Here are 7 crystals of space group P-4m2, each with its maximum zone-centre phonon frequency without LO shift and effective hole mass. None of these numbers is measured. They come from PBEsol calculations that I ran in SIESTA.

```
crystal      max. phonon at Γ, no LO shift (cm⁻¹)  hole mass (mₑ)
ZnCdSe2                                       231             0.2
KTiCuN2                                       545             1.5
Al3CuAs2Te2                                   373             0.3
CsTiCuN2                                      535             1.3
Pb2SeS                                        201             0.5
Al3CuP2Se2                                    450             0.5
CaZnO2                                        499             3.9
```

I see a general tendency for the effective hole mass to be larger when the maximum zone-centre phonon frequency without LO shift is higher. It is a tendency, not a law. Al3CuAs2Te2 and Pb2SeS break the pattern. With 373 cm⁻¹, Al3CuAs2Te2 has the higher maximum zone-centre phonon frequency without LO shift (against 201 cm⁻¹ for Pb2SeS), while its effective hole mass of 0.3 mₑ is smaller than the 0.5 mₑ of Pb2SeS.

CaZnO2 has the largest effective hole mass here (3.9 mₑ), while ZnCdSe2 sits at the other end with 0.2 mₑ. Splitting the table in two, I get a mean effective hole mass of 0.4 mₑ for the 3 crystals that contain selenium and of 1.8 mₑ for the rest.